For 12 crystals of space group P6_3/mmc that contain bromine, formation energy and band gap were calculated with PBEsol in GPAW. The table sums up what came out. Mean atomic mass is listed for reference only. It comes from the formula, not from the calculations. Expect the PBEsol band gaps to sit somewhat below measured values, as they usually do.

```
crystal  formation energy (eV/atom)  mean atomic mass (u)  band gap (eV)
RbZrBr3                     -1.5379                    83          0.000
CsZrBr3                     -1.5855                    93          0.000
CsTiBr3                     -1.5650                    84          0.000
CsHfBr3                     -1.4531                   110          0.000
CsScBr3                     -1.8688                    84          0.000
CuBr                        -0.2846                    72          0.373
CsHgBr3                     -1.1749                   115          1.673
CsCdBr3                     -1.4141                    97          2.848
RbZnBr3                     -1.3485                    78          3.041
CsZnBr3                     -1.3970                    88          3.245
CsMgBr3                     -1.8220                    79          4.097
CsBr                        -1.8682                   106          4.165
```

Knowing the band gap of a crystal here tells you little about its formation energy.